Calculations with VASP 6.6.1 at the PBEsol level yielded the mean nearest-neighbour distance, density and band gap reported below for 10 crystals of space group P2_1. Calculations with PBEsol usually underestimate band gaps relative to measurement.

| crystal | mean nearest-neighbour distance (Å) | density (g/cm³) | band gap (eV) |
|---|---|---|---|
| Pd2SiGe | 2.480 | 8.73 | 0.00 |
| Ge5Sn | 2.510 | 6.08 | 0.15 |
| Re2SiGe | 2.425 | 13.98 | 0.00 |
| Al2GaInSbAs3 | 2.506 | 4.75 | 0.58 |
| Al2CoPt | 2.431 | 9.68 | 0.00 |
| ZnH4SeN2 | 1.340 | 3.35 | 2.44 |
| LuNbO4 | 2.010 | 8.10 | 2.64 |
| MnPtSiGe | 2.367 | 10.61 | 0.00 |
| Zn3WN4 | 1.883 | 7.28 | 0.64 |
| PdRuSiGe | 2.469 | 9.30 | 0.00 |

The band gap tends to decrease as the density increases, so that crystals whose density is higher mostly show a smaller band gap. Not all pairs follow the trend. For LuNbO4, the density is higher than for Al2GaInSbAs3 (8.10 g/cm³ against 4.75 g/cm³), while the band gap of LuNbO4 (2.64 eV) is larger than that of Al2GaInSbAs3 (0.58 eV). For the 5 crystals that contain germanium, the mean band gap amounts to 0.03 eV, whereas the other crystals have a mean of 1.26 eV.